Calculated effective electron mass, band gap and ionisation energy of single layers

The following table lists 6 single layers together with their effective electron mass, band gap and ionisation energy, values that were obtained from rSCAN calculations carried out in GPAW. Structural relaxation had been performed earlier with r2SCAN+D3(BJ), and the resulting crystal structures were used as they were.

```
crystal	electron mass (mₑ)	band gap (eV)	ionisation energy (eV)
AlCl3	1.306	6.3	8.3
YCl3	1.701	5.5	8.8
BiClO	0.289	3.2	7.7
SiS2	0.280	2.1	5.9
GaTe	0.271	1.8	5.6
MoS2	0.441	1.7	6.2
```

There is a general tendency for the effective electron mass to increase along with the ionisation energy: a higher ionisation energy usually goes together with a larger effective electron mass. An exception can be seen in BiClO compared with MoS2, since BiClO has a higher ionisation energy (7.7 eV as opposed to 6.2 eV) but a smaller effective electron mass (0.289 mₑ as opposed to 0.441 mₑ). Of all the crystals listed, YCl3 shows the largest effective electron mass (1.701 mₑ), while the smallest effective electron mass belongs to GaTe (0.271 mₑ). Averaging the effective electron mass separately gives 1.099 mₑ for the 3 crystals that contain chlorine and 0.331 mₑ for the rest of the table.